### Minimum optical phonon frequency, mean nearest-neighbour distance and density of crystals of three elements

The minimum optical phonon frequency, mean nearest-neighbour distance and density below are computed values. We got them with PET-MAD-S 1.6 in UPET, for 17 crystals of three elements. Don't count the mean atomic mass as a result. It comes from the formula alone.

| crystal | min. optical phonon at Γ (cm⁻¹) | mean nearest-neighbour distance (Å) | density (g/cm³) | mean atomic mass (u) |
|---|---|---|---|---|
| Sc2Cl3F3 (P-6m2) | -184 | 2.303 | 3.30 | 31.66 |
| ZrTiO4 (P-4m2) | -157 | 1.980 | 5.29 | 33.85 |
| BaTiO3 (P4mm) | -150 | 2.086 | 5.98 | 46.64 |
| SnPbSe2 (R-3m) | 21 | 3.042 | 7.03 | 120.96 |
| ZnSnSe2 (P-4m2) | 32 | 2.590 | 4.85 | 85.51 |
| Al3Cu4Ag3 (P3m1) | 34 | 2.627 | 7.55 | 65.87 |
| MgAg4Sb2 (R-3m) | 34 | 2.884 | 7.90 | 99.90 |
| Zn2TeSe (R3m) | 52 | 2.506 | 5.47 | 84.33 |
| Al4Sb3As (P-43m) | 64 | 2.573 | 4.09 | 68.52 |
| ZnCdO2 (P3m1) | 67 | 2.016 | 6.27 | 52.45 |
| Ga6SbN5 (Cm) | 67 | 1.975 | 6.20 | 50.84 |
| SrHfP6 (Cm) | 91 | 2.353 | 4.83 | 56.49 |
| Ir3WO8 (C2/m) | 94 | 1.966 | 11.25 | 74.04 |
| Nb3CN2 (P-3m1) | 98 | 2.205 | 7.91 | 53.12 |
| LaTiAl4 (P6/mmm) | 103 | 2.765 | 4.00 | 49.12 |
| PtWGe2 (Heusler) | 127 | 2.693 | 14.47 | 131.05 |
| MgCO3 (R-3c) | 212 | 1.447 | 3.02 | 16.86 |

Sort by the mean nearest-neighbour distance and look at the minimum optical phonon frequency. It jumps around. No clear relation. There are 3 crystals here that contain titanium. On average their minimum optical phonon frequency is -68 cm⁻¹, against 58 cm⁻¹ for the remaining ones. For the minimum optical phonon frequency, the two ends are MgCO3 at 212 cm⁻¹ and Sc2Cl3F3 at -184 cm⁻¹. Here's a pair worth a look. Mean nearest-neighbour distance: 1.980 Å for ZrTiO4, 1.966 Å for Ir3WO8. Close. Minimum optical phonon frequency: -157 cm⁻¹ and 94 cm⁻¹. Not close. The table lists phonon frequencies. A negative number in it is really an imaginary frequency. And an imaginary frequency means the structure isn't stable in this form.